For 11 crystals that contain hafnium, I calculated the density and volume per atom with PBEsol+D3(BJ), using VASP. The values are collected below. Note that the mean atomic mass column comes from the chemical formula, not from the calculations.

```
crystal      structure  density (g/cm³)  mean atomic mass (u)  volume per atom (Å³)
HfTe2        CdI2 type              9.1                   145                 26.36
HfS2         CdI2 type              6.6                    81                 20.21
HfIn4SiO6           C2              7.2                    63                 14.55
HfN        zinc blende             11.3                    96                 14.11
HfO2          P4_2/mnm              9.6                    70                 12.18
HfO2            rutile              9.6                    70                 12.18
HfN          rock salt             14.4                    96                 11.10
HfO2            P2_1/c             10.5                    70                 11.07
HfO2          fluorite             11.2                    70                 10.40
HfO2              Pnma             12.3                    70                  9.50
HfH3        Cu3Au type             10.9                    45                  6.91
```

At the upper end of the density values is HfN (rock salt) with 14.4 g/cm³. At the lower end is HfS2 with 6.6 g/cm³. On the whole, the density runs against the volume per atom: where the volume per atom is larger, the density is usually lower. Compare HfN (rock salt) with HfH3. The volume per atom is 11.10 Å³ for HfN (rock salt) and 6.91 Å³ for HfH3, so it is larger for HfN (rock salt), yet the density of HfN (rock salt), 14.4 g/cm³, is higher than the 10.9 g/cm³ of HfH3. Since density is the mean atomic mass divided by the volume per atom, HfN (rock salt) can be denser than HfH3 while occupying more volume per atom. This is the case here because the atoms of HfN (rock salt) are heavier on average, at 96 u compared with 45 u. A comparison of HfN (zinc blende) with HfO2 (P2_1/c) also runs against the trend. With 14.11 Å³ against 11.07 Å³, HfN (zinc blende) has the larger volume per atom, but its density of 11.3 g/cm³ is higher than that of HfO2 (P2_1/c), which is 10.5 g/cm³. For HfN (zinc blende), the larger volume per atom is outweighed by a higher mean atomic mass, 96 u as opposed to 70 u for HfO2 (P2_1/c). As density is mean atomic mass over volume per atom, this accounts for HfN (zinc blende) being the denser crystal. HfN (rock salt) and HfO2 (P2_1/c) are practically equal in volume per atom (11.10 Å³, 11.07 Å³) yet differ clearly in density (14.4 g/cm³, 10.5 g/cm³).